### Values of Poisson's ratio, longitudinal speed of sound and elastic constant C33 for crystals of three elements

Each row holds one of 20 crystals of three elements. The columns give Poisson's ratio, longitudinal speed of sound and elastic constant C33. The values come from calculations with LDA in GPAW.

| crystal | structure | Poisson's ratio | longitudinal speed of sound (km/s) | C33 (GPa) |
|---|---|---|---|---|
| BPSe4 | I-4 | 0.25 | 3.695 | 55.9 |
| CaMoS4 | I4_1/a | 0.37 | 4.556 | 61.5 |
| LiYTe2 | R-3m | 0.25 | 3.604 | 62.5 |
| Mg2PI | R-3m | 0.26 | 4.842 | 85.6 |
| MgZn2Se3 | I-4m2 | 0.33 | 4.490 | 87.0 |
| LiAlSe2 | R-3m | 0.21 | 5.052 | 88.7 |
| NaTlF4 | R-3m | 0.33 | 4.095 | 92.4 |
| SrLiAs | P-6m2 | 0.22 | 4.578 | 97.3 |
| ZnHgSe2 | P3m1 | 0.35 | 3.516 | 116.8 |
| Si2Ge3Sn | I-4m2 | 0.23 | 5.412 | 122.4 |
| Al3SbP2 | P3m1 | 0.28 | 6.297 | 149.4 |
| Al2AsP | R3m | 0.27 | 6.724 | 159.6 |
| CuAgSn | I4/mmm | 0.40 | 3.746 | 184.5 |
| GaAlP2 | P3m1 | 0.27 | 6.895 | 187.7 |
| TiSiSe | P4/nmm | 0.21 | 6.901 | 203.9 |
| SrCaO2 | R-3m | 0.24 | 6.812 | 205.2 |
| HfGeO4 | I-4m2 | 0.36 | 6.305 | 283.7 |
| CoRuSi2 | P4/mmm | 0.35 | 6.960 | 453.7 |
| NbRhIr2 | P4/mmm | 0.24 | 6.041 | 538.9 |
| HfTiN2 | P4/mmm | 0.24 | 7.396 | 690.7 |

The longitudinal speed of sound is highest for HfTiN2 (7.396 km/s). It is lowest for ZnHgSe2 (3.516 km/s). Crystals with a higher elastic constant C33 mostly have a higher longitudinal speed of sound as well. The rule has exceptions. One exception is ZnHgSe2. Its elastic constant C33 of 116.8 GPa exceeds the 61.5 GPa of CaMoS4. Its longitudinal speed of sound, 3.516 km/s, is nevertheless lower than the 4.556 km/s of CaMoS4. The elastic constant C33 hardly separates CuAgSn (184.5 GPa) from GaAlP2 (187.7 GPa). The longitudinal speed of sound does, at 3.746 km/s against 6.895 km/s. The 3 crystals that contain silicon have a mean longitudinal speed of sound of 6.424 km/s. For the others the mean is 5.214 km/s.